## Calculated net spin moment per atom and volume per atom of crystals that contain nickel

This table gives calculated net spin moment per atom and volume per atom for 13 crystals that contain nickel. The calculations used PBE+U and were run in VASP 6.6.1. The mean atomic mass is not a calculated result but follows directly from the chemical formula.

```
crystal,mean atomic mass (u),net moment per atom (μB),volume per atom (Å³)
Li2MnNiO4 (Imma),23.9,0.12,8.9
Li5Fe5Ni2O12 (C2),26.0,0.38,9.2
Mg4Ni6O13 (Fmm2),28.6,0.00,13.4
K4Fe3NiF12 (Im-3m),30.5,0.10,14.4
Sr2Al3NiO8 (P2_1),31.6,0.21,14.3
Ni4Sn2As2O13 (Imm2),39.5,0.00,11.3
SrNi3O4 (R-3c),41.0,0.00,12.2
Ni2AgAuF6 (Cmcm),53.6,0.00,12.7
NiWBiO6 (C2/m),60.8,0.18,13.0
Eu2Ni5Cu5 (Pmmm),76.3,1.14,14.9
Eu2Zn5Ni5 (Pmmm),77.0,1.18,16.1
EuMgNi (P2_13),78.3,2.38,25.1
Gd5Al2Ni2 (Pbam),106.4,4.11,23.6
```

Taken as a group, the 7 crystals that contain oxygen average 0.13 μB in net spin moment per atom. The others average 1.49 μB. A larger net spin moment per atom tends to go with a larger volume per atom, although the relation is not strict. The tendency does not hold for Li5Fe5Ni2O12 and Mg4Ni6O13: Li5Fe5Ni2O12 has the larger net spin moment per atom of the two, 0.38 μB against 0.00 μB, but its volume per atom, 9.2 Å³, is smaller than that of Mg4Ni6O13, 13.4 Å³.